## Maximum atomic spin moment and maximum gap near the Fermi level across point defects in crystals that contain zinc

The table lists the maximum atomic spin moment and maximum gap near the Fermi level of 9 point defects in crystals that contain zinc, all calculated with r2SCAN in VASP.

| crystal | crystal structure | defect | max. spin moment of an atom (μB) | max. gap near the Fermi level (eV) |
|---|---|---|---|---|
| Zn4SeS3 | P-43m | Ga-doped, cell of 32 atoms | 0.26 | 1.702 |
| MgZnMo2O8 | P2 | Ta-doped, cell of 24 atoms | 0.13 | 2.755 |
| MgZnO2 | Cm | 11.1% Cu | 0.68 | 1.134 |
| ZnF2 | Pbcn | 25% Cu | 0.79 | 1.724 |
| Mg2ZnHgO4 | Amm2 | Mg vacancy, cell of 31 atoms | 0.32 | 1.002 |
| MgZnSn4O10 | Amm2 | 5% N | 0.57 | 1.502 |
| ZnCd2S3 | Imm2 | P-doped, cell of 30 atoms | 0.26 | 1.221 |
| Cu2ZnSnSe4 | I-4 | Mo-doped, cell of 32 atoms | 1.66 | 0.302 |
| ZnS | wurtzite | 25% Cr | 3.73 | 0.242 |

Of all entries, Ta-doped MgZnMo2O8 shows the largest maximum gap near the Fermi level (2.755 eV), while ZnS with 25% Cr shows the smallest (0.242 eV). A larger maximum gap near the Fermi level usually goes with a smaller maximum atomic spin moment, although the trend is not strict. Compare ZnF2 with 25% Cu with the Mg vacancy in Mg2ZnHgO4: the maximum gap near the Fermi level of ZnF2 with 25% Cu, 1.724 eV, exceeds that of the Mg vacancy in Mg2ZnHgO4, 1.002 eV, yet the maximum atomic spin moment of ZnF2 with 25% Cu, 0.79 μB, is larger than the 0.32 μB of the Mg vacancy in Mg2ZnHgO4.